We consider 14 films with (010) faces. Their mean nearest-neighbour distance and surface energy were computed in UPET 0.3.1 at the PET-OMat-S level and are listed below.

```
crystal         crystal structure    film  mean nearest-neighbour distance (Å)  surface energy (J/m²)
SiGeSn2(010)                 Fmm2   5.3 Å                                2.734                   0.28
NbMo(010)                    Cmmm   9.2 Å                                2.725                   2.38
TiGe2(010)                   Fddd  10.7 Å                                2.627                   1.28
TaAl2Pt(010)               Pmc2_1   5.7 Å                                2.613                   2.06
Ga2SbAs(010)               Pmc2_1  21.9 Å                                2.547                   0.39
ScVSi2(010)                Pmc2_1  15.1 Å                                2.487                   1.60
AlGaInAs3(010)                 Cm   4.1 Å                                2.466                   0.45
PdPtSiGe(010)              P2_1/m   5.4 Å                                2.418                   1.12
Cu2GeSe3(010)                Imm2  17.8 Å                                2.390                   0.25
NiGe(010)                    Pnma   5.2 Å                                2.341                   1.33
CoAuSi2(010)               Pmc2_1  18.1 Å                                2.335                   1.18
Ta4VC5(010)                  Immm   6.6 Å                                2.152                   1.20
HfTi2NbN4(010)               C2/m   6.1 Å                                2.017                   2.39
MgCu2O3(010)                 Pmmn  14.0 Å                                1.957                   1.28
```

In this table, the surface energy and the mean nearest-neighbour distance show no clear relation.